Calculated values of the band gaps for 13 crystals of space group P3m1 that contain sulfur are collected in the table. The calculations used PBEsol+D3(BJ) in GPAW 26.7.0. Structures were not relaxed with the method used here but earlier, with r2SCAN. Mean atomic masses come straight from the formula, not from the calculations.

```
crystal     band gap (eV)  mean atomic mass (u)
Zn6Te2Se3S          0.343                 76.37
Zn6SeS5             1.494                 52.63
ZnCd5Se3S3          0.568                 80.04
Hg6Te2Se3S          0.000                143.98
Zn3SeS2             1.446                 56.54
Cd6Te2Se3S          0.000                 99.89
Cd6SeS5             0.624                 76.14
MgCdTeS             0.522                 74.09
Mg6Te2Se3S          1.523                 55.83
MgHg2S3             0.179                 86.94
MgHg2Te2S           0.000                118.79
CdHgTeS             0.000                118.16
Cd2Hg2SeS3          0.000                100.14
```

The 5 crystals that contain mercury have a mean band gap of 0.036 eV. For the others, the mean is 0.815 eV. On the whole, the mean atomic mass is lower where the band gap is larger. Compare ZnCd5Se3S3 with Zn6Te2Se3S. The band gap of ZnCd5Se3S3 is larger (0.568 eV against 0.343 eV), while its mean atomic mass is higher (80.04 u against 76.37 u).